Density and elastic constant C12 for a set of crystals of four elements

The 10 crystals of four elements in the table are listed with their density and elastic constant C12. These were obtained from calculations with PET-MAD-S 1.6 in UPET 0.3.1.

| crystal | density (g/cm³) | C12 (GPa) |
|---|---|---|
| RbTi2PC (P4mm) | 3.218 | 58.2 |
| NaSnIBr2 (P4/mmm) | 3.470 | 7.4 |
| CsTiTlCl6 (P3m1) | 3.831 | 11.4 |
| AlGa5As2P4 (P3m1) | 4.220 | 47.4 |
| AlGaInP3 (I4mm) | 4.347 | 70.9 |
| AlGaBN3 (P3m1) | 4.481 | 194.0 |
| La2SnS2N2 (P-6m2) | 5.665 | 69.1 |
| Sc2TaVO8 (I-4) | 5.811 | 189.7 |
| InAuPd2Sn2 (P-3m1) | 10.540 | 78.3 |
| CoPtSeO (R3m) | 10.628 | 122.8 |

In the table, CoPtSeO has the highest density, at 10.628 g/cm³, and RbTi2PC has the lowest density, at 3.218 g/cm³. A higher elastic constant C12 generally goes with a higher density.

AlGaBN3 and InAuPd2Sn2 run against this tendency. AlGaBN3 has the higher elastic constant C12, 194.0 GPa against 78.3 GPa, but its density, 4.481 g/cm³, is lower than the 10.540 g/cm³ of InAuPd2Sn2. Mean density: 3.928 g/cm³ for the 3 crystals that contain phosphorus, 6.347 g/cm³ for the rest.